Computed density of states near the Fermi level and Fermi velocity for a set of crystals of two elements

Calculations with MGGAC in VASP give the density of states near the Fermi level and Fermi velocity of the 18 crystals of two elements listed below. The structures used here come from an earlier relaxation with r2SCAN. Unlike the other columns, the mean atomic mass comes from the chemical formula, not from the calculations.

| crystal | DOS within 0.2 eV of the Fermi level (states/eV per atom) | mean atomic mass (u) | mean Fermi velocity (×10⁵ m/s) |
|---|---|---|---|
| RhRu (P4/nmm) | 1.025 | 102 | 5.742 |
| PdRu (P4/nmm) | 1.018 | 104 | 4.716 |
| TaC (rock salt) | 0.292 | 96 | 10.293 |
| CoGe2 (fluorite) | 0.452 | 68 | 6.269 |
| VPt (Pmma) | 1.017 | 123 | 3.231 |
| CoSi2 (fluorite) | 0.322 | 38 | 7.787 |
| Ni3Pt (Cu3Au type) | 1.145 | 93 | 2.968 |
| NbSi2 (I4/mmm) | 0.279 | 50 | 7.516 |
| Al2Co (antifluorite) | 0.628 | 38 | 5.690 |
| BaSi2 (CdI2 type) | 0.233 | 64 | 5.846 |
| TaC (WC type) | 0.793 | 96 | 3.721 |
| IrW (Cmmm) | 0.707 | 188 | 4.068 |
| NbN (Cm) | 0.301 | 53 | 2.798 |
| CuAg3 (I4/mmm) | 0.271 | 97 | 12.880 |
| IrRu (P4/nmm) | 0.864 | 147 | 6.630 |
| CuPt3 (I4/mmm) | 1.166 | 162 | 2.778 |
| NiRu (P4/nmm) | 1.289 | 80 | 3.633 |
| MoN (NiAs type) | 0.461 | 55 | 7.023 |

The density of states near the Fermi level ranges from 0.233 states/eV per atom for BaSi2 to 1.289 states/eV per atom for NiRu. The Fermi velocity and the density of states near the Fermi level tend to move in opposite directions: a higher Fermi velocity usually comes with a lower density of states near the Fermi level. RhRu and NbN go against the tendency. With 5.742 ×10⁵ m/s against 2.798 ×10⁵ m/s, the Fermi velocity of RhRu is higher, while its density of states near the Fermi level, 1.025 states/eV per atom, is higher than that of NbN, 0.301 states/eV per atom. CoSi2 and BaSi2 also break the trend. The Fermi velocity of CoSi2 is higher (7.787 ×10⁵ m/s vs. 5.846 ×10⁵ m/s), but its density of states near the Fermi level is higher (0.322 states/eV per atom vs. 0.233 states/eV per atom). A mean density of states near the Fermi level of 1.109 states/eV per atom holds for the 3 crystals that contain platinum, against 0.596 states/eV per atom for the rest.